Effective hole mass, minimum direct gap and effective electron mass across a set of crystals of 5 elements

For 6 crystals of 5 elements we list here the effective hole mass, minimum direct gap and effective electron mass, which were obtained from calculations with revPBE, carried out in SIESTA. All structures had first been relaxed with PBEsol, and the present calculations were carried out on these relaxed structures. The column of mean atomic masses is derived from the formulae and does not depend on the calculations.

| crystal | hole mass (mₑ) | minimum direct gap (eV) | mean atomic mass (u) | electron mass (mₑ) |
|---|---|---|---|---|
| Zn2Pb2Te2SeS (P3m1) | 0.496 | 1.5 | 113.92 | 0.341 |
| Zn2Be2Te2SeS (P3m1) | 0.313 | 1.4 | 64.38 | 0.277 |
| Al2GaIn3As3P3 (Cm) | 0.183 | 1.3 | 65.49 | 0.090 |
| KY3TeSeS3 (P-6) | 0.773 | 1.2 | 67.62 | 0.651 |
| Zn2Cd2Te2SeS (P3m1) | 0.254 | 1.0 | 90.23 | 0.120 |
| Rb2LuYMg8Sb8 (C2/m) | 0.193 | 0.5 | 80.17 | 0.257 |

- Comparing the effective hole mass with the effective electron mass, one finds that the two mostly rise together, a larger effective hole mass going with a larger effective electron mass in most of the table.
- Compare Zn2Cd2Te2SeS and Rb2LuYMg8Sb8. Although the effective hole mass of Zn2Cd2Te2SeS is larger (0.254 mₑ against 0.193 mₑ), its effective electron mass (0.120 mₑ) is smaller than the 0.257 mₑ of Rb2LuYMg8Sb8.
- Of the crystals listed, KY3TeSeS3 has the largest effective electron mass, 0.651 mₑ, and Al2GaIn3As3P3 the smallest, at 0.090 mₑ.